### Crystals of space group P4mm: Poisson's ratio, elastic constant C12, Fermi velocity and Young's modulus

Calculated Poisson's ratio, elastic constant C12, Fermi velocity and Young's modulus for 8 crystals of space group P4mm. Method: PBEsol. Code: GPAW.

| crystal | Poisson's ratio | C12 (GPa) | mean Fermi velocity (×10⁵ m/s) | Young's modulus (GPa) |
|---|---|---|---|---|
| NbAlCoRu | 0.3360 | 189 | 2.908 | 212.91 |
| TiTaAlW | 0.3013 | 149 | 2.857 | 211.19 |
| TiAlWMo | 0.2841 | 145 | 2.913 | 248.65 |
| TiNbAlW | 0.3051 | 138 | 2.753 | 200.72 |
| TiWGe2 | 0.2699 | 113 | 4.900 | 241.36 |
| TiMoGe2 | 0.2674 | 106 | 5.097 | 233.90 |
| TiTaGe2 | 0.2609 | 93 | 5.271 | 214.75 |
| AlGaAu | 0.3696 | 82 | 9.246 | 78.85 |

As Young's modulus goes up, Poisson's ratio mostly goes down. A few rows do not fit. Not all pairs follow. For TiAlWMo, Young's modulus is 248.65 GPa and Poisson's ratio is 0.2841. For TiTaGe2, Young's modulus is 214.75 GPa and Poisson's ratio is 0.2609. So the higher Young's modulus comes with the higher Poisson's ratio here. The Poisson's ratio of AlGaAu is the highest here, 0.3696. That of TiTaGe2 is the lowest, 0.2609.